## Results for films with (001) faces that contain copper: surface energy and mean nearest-neighbour distance

The following values are calculated, not measured: surface energy and mean nearest-neighbour distance for 14 films with (001) faces that contain copper, obtained with EAM in LAMMPS 22 Jul 2025.

```
crystal        crystal structure    film  surface energy (J/m²)  mean nearest-neighbour distance (Å)
Ni3CuPt2(001)               P2/m   6.2 Å                  2.559                                 2.49
Ni2Cu5(001)                 C2/m  14.9 Å                  2.502                                 2.52
NiCu4(001)                  C2/m   5.4 Å                  2.295                                 2.51
Co2Ni2Cu(001)               Immm   6.2 Å                  2.285                                 2.48
Ni2Cu3(001)                 C2/m  12.0 Å                  2.071                                 2.49
TiCu(001)                 P4/nmm  17.8 Å                  1.806                                 2.61
CoCu2(001)                I4/mmm  16.5 Å                  1.466                                 2.53
NiCu5(001)                  P2/m   6.2 Å                  1.461                                 2.52
AlCu5(001)                  P2/m   6.3 Å                  1.302                                 2.55
Zr2Cu(001)                I4/mmm   5.5 Å                  1.299                                 2.78
Cu(001)                      fcc  16.3 Å                  1.288                                 2.55
Al2Cu(001)                  Immm   4.1 Å                  1.160                                 2.61
CuAg(001)                 P4/nmm  21.5 Å                  0.944                                 2.61
Al5Cu(001)                  P2/m   6.7 Å                  0.926                                 2.66
```

Crystals with a larger mean nearest-neighbour distance tend to have a lower surface energy, although the trend is not strict. One departure from the trend: Ni2Cu5(001) has a larger mean nearest-neighbour distance than Ni2Cu3(001) (2.52 Å versus 2.49 Å), while its surface energy is higher (2.502 J/m² versus 2.071 J/m²). The same departure from the tendency appears for Zr2Cu(001) and CuAg(001). Although Zr2Cu(001) has the larger mean nearest-neighbour distance of the two (2.78 Å versus 2.61 Å), its surface energy is higher: 1.299 J/m² against 0.944 J/m². For the 6 crystals that contain nickel, the surface energy averages 2.196 J/m². The remaining crystals average 1.274 J/m². The highest surface energy in the table belongs to Ni3CuPt2(001) (2.559 J/m²), and the lowest to Al5Cu(001) (0.926 J/m²).